Results for crystals that contain sodium: band gap and maximum atomic spin moment

For 11 crystals that contain sodium, the band gap and maximum atomic spin moment were computed at the r2SCAN level with GPAW. The table gives the results. Before these calculations, all structures were relaxed with a different method, PBE. The mean atomic mass listed here is derived from the formula rather than calculated.

| crystal | structure | band gap (eV) | max. spin moment of an atom (μB) | mean atomic mass (u) |
|---|---|---|---|---|
| Na2MnCl4 | Pbam | 3.240 | 4.4 | 34.67 |
| Cs2NaFeF6 | Fm-3m | 2.897 | 4.2 | 45.86 |
| Rb2NaFeF6 | Fm-3m | 2.872 | 4.2 | 36.38 |
| K2NaFeF6 | Fm-3m | 2.854 | 4.2 | 27.10 |
| Na4MnNiCl8 | P2/m | 1.704 | 4.4 | 34.94 |
| NaVS2 | R-3m | 0.222 | 1.8 | 34.51 |
| NaVS2 | R3m | 0.211 | 1.8 | 34.51 |
| NaCoCuS2 | P3m1 | 0.000 | 2.3 | 41.92 |
| NaNiCuS2 | P3m1 | 0.000 | 1.1 | 41.87 |
| NaLiFe4O6 | P-3m1 | 0.000 | 3.9 | 29.11 |
| NaLiNi4O6 | P-3m1 | 0.000 | 1.3 | 30.06 |

- Crystals that contain sulfur (4 in the table) reach a mean maximum atomic spin moment of 1.8 μB, compared with 3.8 μB for the rest.
- In most pairs of crystals, the one with the larger band gap also has the larger maximum atomic spin moment.
- Cs2NaFeF6 and Na4MnNiCl8 go against this tendency. Cs2NaFeF6 has the larger band gap (2.897 eV against 1.704 eV), yet its maximum atomic spin moment, 4.2 μB, is smaller than that of Na4MnNiCl8, 4.4 μB.

These results say nothing about whether every crystal here can be made. Some of them exist only on paper.